## The density and mean nearest-neighbour distance of some crystals of space group P2/m

Below are 11 crystals of space group P2/m. Their density and mean nearest-neighbour distance come from calculations with revTPSS in VASP. The mean atomic mass follows from the formula alone. It is not a result of the calculations.

```json
[
  {"crystal": "TaW3", "mean atomic mass (u)": 183.1, "density (g/cm³)": 18.79, "mean nearest-neighbour distance (Å)": 2.7529},
  {"crystal": "RuW3", "mean atomic mass (u)": 163.1, "density (g/cm³)": 17.68, "mean nearest-neighbour distance (Å)": 2.6882},
  {"crystal": "W3Mo", "mean atomic mass (u)": 161.9, "density (g/cm³)": 17.06, "mean nearest-neighbour distance (Å)": 2.7310},
  {"crystal": "NbW3", "mean atomic mass (u)": 161.1, "density (g/cm³)": 16.54, "mean nearest-neighbour distance (Å)": 2.7517},
  {"crystal": "Pb4TeSeS2", "mean atomic mass (u)": 137.4, "density (g/cm³)": 7.92, "mean nearest-neighbour distance (Å)": 3.0139},
  {"crystal": "NbWMo2", "mean atomic mass (u)": 117.2, "density (g/cm³)": 12.12, "mean nearest-neighbour distance (Å)": 2.7432},
  {"crystal": "Ni3Pt", "mean atomic mass (u)": 92.8, "density (g/cm³)": 12.98, "mean nearest-neighbour distance (Å)": 2.4592},
  {"crystal": "AlCu2Pt", "mean atomic mass (u)": 87.3, "density (g/cm³)": 11.17, "mean nearest-neighbour distance (Å)": 2.5770},
  {"crystal": "AlNiCu2", "mean atomic mass (u)": 53.2, "density (g/cm³)": 7.62, "mean nearest-neighbour distance (Å)": 2.4769},
  {"crystal": "SiGe3O8", "mean atomic mass (u)": 31.2, "density (g/cm³)": 5.60, "mean nearest-neighbour distance (Å)": 1.8527},
  {"crystal": "TiSi3O8", "mean atomic mass (u)": 21.7, "density (g/cm³)": 4.20, "mean nearest-neighbour distance (Å)": 1.8052}
]
```

Pb4TeSeS2 has the largest mean nearest-neighbour distance in the table, at 3.0139 Å. TiSi3O8 has the smallest mean nearest-neighbour distance, at 1.8052 Å. The mean atomic mass and the mean nearest-neighbour distance tend to rise together. A crystal with a higher mean atomic mass usually has a larger mean nearest-neighbour distance too. Compare RuW3 with Pb4TeSeS2. The mean atomic mass is higher for RuW3 (163.1 u) than for Pb4TeSeS2 (137.4 u). But the mean nearest-neighbour distance of RuW3 (2.6882 Å) is smaller than that of Pb4TeSeS2 (3.0139 Å).